**Work function, density of states near the Fermi level and surface energy of films with (11-20) faces**

SIESTA calculations at the PBEsol level gave the work function, density of states near the Fermi level and surface energy of the 9 films with (11-20) faces listed here.

| crystal | crystal structure | film | work function (eV) | DOS within 0.2 eV of the Fermi level (states/eV per atom) | surface energy (J/m²) |
|---|---|---|---|---|---|
| CrCuSe2(11-20) | R3m | 7.4 Å | 4.942 | 0.224 | 0.6 |
| Co2NiSi6(11-20) | P-3m1 | 3.8 Å | 4.631 | 0.484 | 1.9 |
| Ti2Co2NiSi4(11-20) | P3m1 | 5.6 Å | 4.302 | 0.683 | 2.1 |
| TaP(11-20) | WC type | 11.6 Å | 3.972 | 0.434 | 3.0 |
| Re(11-20) | hcp | 11.0 Å | 4.021 | 0.819 | 3.8 |
| BaTl2(11-20) | P6_3/mmc | 10.5 Å | 3.145 | 0.734 | 0.7 |
| Ni3Ge2(11-20) | P-6m2 | 5.8 Å | 4.688 | 0.619 | 1.6 |
| Co2NiSiGe(11-20) | P3m1 | 7.6 Å | 4.721 | 1.023 | 2.1 |
| SrAl2Si2(11-20) | P-3m1 | 6.3 Å | 3.619 | 0.280 | 1.0 |

Across these entries, work function and surface energy vary without a clear connection. The 4 crystals that contain nickel have a mean work function of 4.585 eV, the others one of 3.940 eV.